The table below lists the lattice parameter a, density and lattice parameter b of 11 crystals of space group Aem2 that contain selenium, all calculated with PET-OMat-S in UPET. One caution applies here. Whether every one of these crystals can be made is not something such calculations reveal, and some are known only on paper.

```
crystal        a (Å)  density (g/cm³)  b (Å)
In2CuAgSe4     8.482              5.5   8.48
MgCdSe2        8.614              4.3   8.63
ZrZnCu2Se4     7.994              5.2   8.22
TiZnCu2Se2S2   7.714              4.6   7.91
BeCu2SnSe4     7.997              5.3   7.95
Zn4TeSe2S      8.180              5.0   8.18
CdAg2SnSe4     8.692              5.4   8.78
CdAg2SnTe2Se2  8.998              5.6   9.15
Ag2HgGeTe3Se   8.948              6.2   9.03
GaCuSiSe4      8.045              4.7   8.07
Cu2ZnSnSe4     8.199              5.4   8.15
```

The lattice parameter b generally follows the lattice parameter a. Crystals with a larger lattice parameter a mostly show a larger lattice parameter b, even if not all of them do. Not every crystal fits. GaCuSiSe4 has a lattice parameter a of 8.045 Å and ZrZnCu2Se4 one of 7.994 Å, so the lattice parameter a of GaCuSiSe4 is larger. Yet the lattice parameter b of GaCuSiSe4 is smaller: 8.07 Å against 8.22 Å. On average, the lattice parameter a is 8.780 Å for the 4 crystals that contain silver and 8.106 Å for the others. No crystal in the table exceeds the lattice parameter a of CdAg2SnTe2Se2, at 8.998 Å, and none falls below that of TiZnCu2Se2S2, at 7.714 Å.